This table holds the maximum atomic spin moment and maximum gap near the Fermi level of 12 point defects in crystals that contain oxygen. The numbers come from revPBE calculations run in Quantum ESPRESSO. Structure relaxation was a separate step. It used another method, PBEsol.

| crystal | crystal structure | defect | max. spin moment of an atom (μB) | max. gap near the Fermi level (eV) |
|---|---|---|---|---|
| MnCr2O4 | I4_1md | S-doped, cell of 28 atoms | 3.77 | 1.010 |
| LaCrO3 | R-3c | Ga-doped, cell of 40 atoms | 2.22 | 1.466 |
| Sr2HfTiO6 | I4/m | 16.7% N | 0.54 | 1.705 |
| SiGeO4 | Cmmm | 12.5% N, −1% biaxial strain in the (001) plane | 0.56 | 2.039 |
| AlInO3 | R32 | In vacancy, cell of 39 atoms | 0.39 | 2.464 |
| LuNbSi2O8 | I-4m2 | B-doped, cell of 36 atoms | 0.14 | 2.574 |
| Al2O3 | R-3c | P-doped, cell of 40 atoms | 0.30 | 2.777 |
| TiSiO4 | F-43m | Bi-doped, cell of 24 atoms | 0.19 | 2.841 |
| ZrO2 | P4_2/nmc | Zr vacancy, cell of 23 atoms | 0.64 | 3.255 |
| YNbO4 | P2/c | H interstitial, cell of 25 atoms | 0.25 | 3.316 |
| YAlO3 | R-3c | 25% Cd | 0.11 | 4.438 |
| KClO3 | R3m | Ba-doped, cell of 35 atoms | 0.05 | 4.625 |

The maximum atomic spin moment spans from 0.05 μB for Ba-doped KClO3 to 3.77 μB for S-doped MnCr2O4. Crystals with a larger maximum gap near the Fermi level tend to have a smaller maximum atomic spin moment. Take the Zr vacancy in ZrO2 and the In vacancy in AlInO3. The maximum gap near the Fermi level of the Zr vacancy in ZrO2 is larger (3.255 eV vs. 2.464 eV), but its maximum atomic spin moment is larger (0.64 μB vs. 0.39 μB). This goes against the trend. Compare the H interstitial in YNbO4 with B-doped LuNbSi2O8 as well. The maximum gap near the Fermi level is 3.316 eV for the H interstitial in YNbO4 and 2.574 eV for B-doped LuNbSi2O8. So the H interstitial in YNbO4 has the larger maximum gap near the Fermi level. But the maximum atomic spin moment of the H interstitial in YNbO4 (0.25 μB) is larger than that of B-doped LuNbSi2O8 (0.14 μB). This is a further exception.